The table below gives the outward shift of the neighbours, defect formation energy and maximum shift of a host atom for 11 point defects in crystals that contain sulfur. All values were obtained from PET-OMat-S calculations carried out in UPET.

```
crystal	crystal structure	defect	mean outward shift of neighbours (Å)	defect formation energy (eV)	max. shift of a host atom (Å)
FeS2	Pnnm	Fe vacancy, cell of 23 atoms	0.03	2.372	0.1
Zn5TeSeS3	Imm2	Se-on-S antisite (site 2 of 3), cell of 30 atoms	0.09	0.202	0.1
Al5AgS8	F-43m	Al vacancy (6-fold site), cell of 27 atoms	0.03	4.918	0.1
Mg6TeSe3S2	P3m1	Se vacancy (site 3 of 3), cell of 47 atoms	-0.22	4.112	0.3
AlCuS2	I-42d	Cu-on-Al antisite, cell of 32 atoms	0.01	2.347	0.1
Ti6SeS5	P-6m2	S vacancy (site 1 of 3), cell of 35 atoms	0.04	3.870	0.1
ZnCd2Hg2S5	Cm	Cd-on-Hg antisite (site 1 of 2), cell of 50 atoms	-0.02	-1.054	0.0
Pb4TeSeS2	R3m	S-on-Se antisite, −2% biaxial strain in the (0001) plane, cell of 32 atoms	-0.05	0.035	0.1
ZnCd3Te2S2	Cmm2	Cd vacancy (site 1 of 2), cell of 31 atoms	-0.22	2.168	0.5
SnSeS	R3m	S-on-Sn antisite (site 1 of 2), cell of 24 atoms	-0.04	2.596	0.3
Cd3Se2S	P3m1	Se vacancy (site 1 of 4), cell of 35 atoms	-0.41	2.752	0.9
```

Among the crystals considered, the Se-on-S antisite in Zn5TeSeS3 has the largest outward shift of the neighbours (0.09 Å), whereas the Se vacancy in Cd3Se2S has the smallest outward shift of the neighbours (-0.41 Å). In general, the outward shift of the neighbours decreases as the maximum shift of a host atom increases, so that a larger maximum shift of a host atom mostly goes with a smaller outward shift of the neighbours.

For the Se-on-S antisite in Zn5TeSeS3 and the Cd-on-Hg antisite in ZnCd2Hg2S5 the trend is reversed: the Se-on-S antisite in Zn5TeSeS3 has the larger maximum shift of a host atom of the two (0.1 Å against 0.0 Å), while its outward shift of the neighbours is larger (0.09 Å against -0.02 Å). Separating the 3 crystals that contain cadmium from the rest gives mean values of the outward shift of the neighbours of -0.22 Å and -0.01 Å, respectively. The defects were treated as neutral, and their energies are referenced to atoms exchanged with the pure elements.